# On the lattice parameter a, maximum atomic spin moment, density and formation energy of crystals of space group P-4m2 that contain platinum

Calculations with r2SCAN in VASP provide the lattice parameter a, maximum atomic spin moment, density and formation energy of the 7 crystals of space group P-4m2 that contain platinum gathered in the table below.

| crystal | a (Å) | max. spin moment of an atom (μB) | density (g/cm³) | formation energy (eV/atom) |
|---|---|---|---|---|
| Mn3PtO | 3.99 | 4.1 | 9.27 | -0.95 |
| Fe3Co3Pt2 | 3.65 | 3.2 | 12.10 | -0.18 |
| Fe3Pd3Pt2 | 3.83 | 3.3 | 12.83 | -0.20 |
| Mn3PtN | 4.00 | 3.7 | 9.90 | -0.69 |
| Mn3PtC | 3.99 | 3.5 | 9.85 | -0.37 |
| Fe3Ni3Pt2 | 3.68 | 3.2 | 12.20 | -0.22 |
| Mg2Co3Pt3C2 | 4.00 | 1.7 | 10.79 | -0.10 |

Among these crystals the maximum atomic spin moment is largest for Mn3PtO, at 4.1 μB, and smallest for Mg2Co3Pt3C2, at 1.7 μB. The maximum atomic spin moment and the formation energy tend to run in opposite directions: where the maximum atomic spin moment is larger, the formation energy is mostly lower. Compare Fe3Pd3Pt2 and Fe3Ni3Pt2. Although the maximum atomic spin moment of Fe3Pd3Pt2 is larger (3.3 μB against 3.2 μB), its formation energy (-0.20 eV/atom) is higher than the -0.22 eV/atom of Fe3Ni3Pt2. The 3 crystals that contain manganese have a mean maximum atomic spin moment of 3.8 μB, whereas the others average 2.9 μB.